## Crystals of 5 elements: calculated formation energy and minimum direct gap

For 15 crystals of 5 elements, the formation energy and minimum direct gap were calculated with PBEsol in ABINIT. The results are given in the following table. It should be kept in mind that the mean atomic mass follows from the composition and was not calculated.

\begin{tabular}{lrrr}
\hline
crystal & formation energy (eV/atom) & mean atomic mass (u) & minimum direct gap (eV) \\
\hline
KCaZrNbO6 (F-43m) & -2.924 & 36 & 2.4 \\
SrCaNbGaO6 (I-4) & -2.781 & 39 & 3.7 \\
KCaNbSnO6 (F-43m) & -2.384 & 39 & 3.5 \\
Y3ScIn4B4N12 (P3m1) & -0.498 & 41 & 0.3 \\
Y3ScAl4In4N12 (P3m1) & -0.905 & 44 & 1.7 \\
KCaHfNbO6 (F-43m) & -2.970 & 45 & 2.5 \\
BaNaNbSnO6 (F-43m) & -2.411 & 47 & 3.3 \\
KCaNbPbO6 (F-43m) & -2.074 & 48 & 1.8 \\
LiTaNbAgO6 (R3) & -2.303 & 48 & 2.6 \\
SrCaHfSnO6 (F-43m) & -2.797 & 52 & 3.8 \\
BaCaHfSnO6 (F-43m) & -2.802 & 57 & 3.8 \\
CaHfSnPbO6 (F-43m) & -2.370 & 64 & 3.3 \\
Cs2K3CuTeO2 (P-4m2) & -1.049 & 67 & 0.8 \\
ZrHfSnPbO6 (Imm2) & -2.537 & 69 & 2.0 \\
KPbIBrCl (Pmmm) & -1.259 & 98 & 1.2 \\
\hline
\end{tabular}

The 12 crystals that contain oxygen have a mean minimum direct gap of 2.8 eV, compared with 1.1 eV for the remaining crystals. A tendency is apparent: where the minimum direct gap is larger, the formation energy is usually lower. The tendency is not followed by KCaNbSnO6 and KCaZrNbO6. Here KCaNbSnO6 has the larger minimum direct gap, 3.5 eV compared with 2.4 eV, while its formation energy of -2.384 eV/atom is higher than the value of -2.924 eV/atom for KCaZrNbO6.